The table below lists elastic constant C13, density, elastic constant C44 and elastic constant C12 for 7 crystals that contain gallium, calculated with PBE+D3(BJ) in VASP.

\begin{tabular}{lrrrr}
\hline
crystal & C13 (GPa) & density (g/cm³) & C44 (GPa) & C12 (GPa) \\
\hline
Ga2S3 (P-3m1) & 13 & 4.14 & 8.63 & 50.0 \\
GaSe (P-6m2) & 11 & 5.06 & 10.61 & 25.0 \\
GaSe (P6\_3/mmc) & 10 & 5.03 & 9.61 & 23.8 \\
LaGaTe3 (P3m1) & 24 & 5.70 & 14.61 & 22.7 \\
Ga4Te3S (P3m1) & 12 & 5.18 & 10.16 & 20.8 \\
GaTe (P6\_3/mmc) & 10 & 5.47 & 10.81 & 19.6 \\
GaIn3TeSe3 (P3m1) & 12 & 5.49 & 8.69 & 17.7 \\
\hline
\end{tabular}

The highest density in the table is that of LaGaTe3, at 5.70 g/cm³, and the lowest is that of Ga2S3, at 4.14 g/cm³. The data indicate that a lower elastic constant C12 is usually found alongside a higher density. One departure from this concerns LaGaTe3 and GaTe. Although the density of LaGaTe3 is higher, at 5.70 g/cm³ against 5.47 g/cm³, its elastic constant C12 is higher, at 22.7 GPa against 19.6 GPa. Of the crystals listed, 4 contain tellurium. Their mean density is 5.46 g/cm³, while that of the others is 4.74 g/cm³.